Table of maximum shift of a host atom, defect formation energy and maximum gap near the Fermi level for hydrogen interstitials

The table lists the maximum shift of a host atom, defect formation energy and maximum gap near the Fermi level of 13 hydrogen interstitials, calculated with r2SCAN in VASP.

| crystal | crystal structure | defect | max. shift of a host atom (Å) | defect formation energy (eV) | max. gap near the Fermi level (eV) |
|---|---|---|---|---|---|
| NaYbS2 | R-3m | H interstitial, cell of 29 atoms | 0.1 | 2.2 | 1.2 |
| HfO2 | Pca2_1 | H interstitial, cell of 25 atoms | 0.1 | 3.2 | 4.8 |
| TiO2 | P4_2/mnm | H interstitial, cell of 25 atoms | 0.2 | 0.5 | 2.5 |
| ZnSiO3 | R32 | H interstitial, cell of 41 atoms | 0.4 | 3.9 | 3.8 |
| Cu3AgO2 | R-3m | H interstitial, cell of 25 atoms | 0.4 | 0.9 | 0.7 |
| Ga2HgS4 | I-4 | H interstitial, cell of 36 atoms | 0.4 | 1.6 | 2.0 |
| MgGaInO4 | R3m | H interstitial, cell of 29 atoms | 0.4 | 1.9 | 2.5 |
| Si2Ge | Imm2 | H interstitial, cell of 31 atoms | 0.5 | 1.7 | 0.6 |
| Zr3HfO8 | I-42m | H interstitial, cell of 25 atoms | 0.5 | 3.0 | 4.3 |
| BaPbO3 | Imma | H interstitial, cell of 31 atoms | 0.6 | -0.8 | 0.2 |
| GaIn3P4 | P-43m | H interstitial, cell of 33 atoms | 0.6 | 1.8 | 1.1 |
| Al3AsP2 | P3m1 | H interstitial, cell of 25 atoms | 0.6 | 2.2 | 1.2 |
| Ga2Si2O7 | C2/m | H interstitial, cell of 34 atoms | 0.9 | 2.0 | 4.0 |

There is a general tendency for the defect formation energy to increase with the maximum gap near the Fermi level. The H interstitial in TiO2 and the H interstitial in GaIn3P4 go against this: the H interstitial in TiO2 has the larger maximum gap near the Fermi level (2.5 eV against 1.1 eV), yet its defect formation energy is lower (0.5 eV against 1.8 eV). We treat the defects as neutral. Their energies refer to exchange of atoms with the pure elements.